## Fermi velocities of crystals that contain ruthenium from calculation

In a series of GPAW calculations with r2SCAN, the Fermi velocities were determined for 16 crystals that contain ruthenium, and the table summarizes the outcome. All calculations start from crystal structures that had been relaxed beforehand with PBEsol. The column giving the mean atomic mass is determined by the formula of each crystal rather than by the calculations.

```
crystal   structure  mean atomic mass (u)  mean Fermi velocity (×10⁵ m/s)
CoRuSi2      P4/mmm                    54                            4.03
Al2CuRu      P4/mmm                    55                            7.11
TiVMnRu        P4mm                    64                            4.59
AlGaNiRu       P4mm                    64                            5.58
TiAlRu2     Heusler                    69                            3.46
AlNiRhRu      F-43m                    72                            4.00
CoRu           R-3m                    80                            4.03
TiNbRu2      P4/mmm                    86                            3.80
NbRu           R-3m                    97                            4.46
NbRu         P4/mmm                    97                            4.91
NbRu2Mo      P4/mmm                    98                            5.29
TaAlRu2      P4/mmm                   103                            5.04
TaVRu2       P4/mmm                   109                            3.77
HfRu      CsCl type                   140                            7.99
TaRuWMo       F-43m                   140                            4.20
IrRu           R-3m                   147                            7.45
```

The Fermi velocity spans a range from 3.46 ×10⁵ m/s for TiAlRu2 up to 7.99 ×10⁵ m/s for HfRu. The values of mean atomic mass give no useful indication of the Fermi velocity within this set of crystals.